# Crystals of space group P-3m1 and their Poisson's ratio, Grüneisen parameter and density

The table lists the Poisson's ratio, Grüneisen parameter and density of 11 crystals of space group P-3m1. All values were calculated with PBEsol in VASP.

| crystal | Poisson's ratio | Grüneisen parameter at 300 K | density (g/cm³) |
|---|---|---|---|
| Sc3Au2Pt | 0.3534 | 2.5 | 10.910 |
| Mg3Bi2 | 0.3296 | 1.6 | 5.918 |
| CdPb2Te3 | 0.3232 | 2.2 | 8.073 |
| CdPb2Se3 | 0.3229 | 2.1 | 8.041 |
| Ga3Ni2 | 0.2817 | 1.9 | 8.036 |
| Si3Sn | 0.2619 | 0.4 | 3.621 |
| CsRb2I3 | 0.2615 | 2.3 | 4.406 |
| Si3C | 0.2579 | -0.3 | 2.760 |
| TiAl | 0.2565 | 1.4 | 3.789 |
| ZrTaN2 | 0.2239 | 1.9 | 10.947 |
| SrIn2H2 | 0.2070 | 1.6 | 5.655 |

The density and the Grüneisen parameter tend to rise together. There may be exceptions. An exception is ZrTaN2. Its density of 10.947 g/cm³ is higher than the 4.406 g/cm³ of CsRb2I3. Its Grüneisen parameter of 1.9 is smaller than the 2.3 of CsRb2I3. The highest density in the table belongs to ZrTaN2, at 10.947 g/cm³. The lowest belongs to Si3C, at 2.760 g/cm³.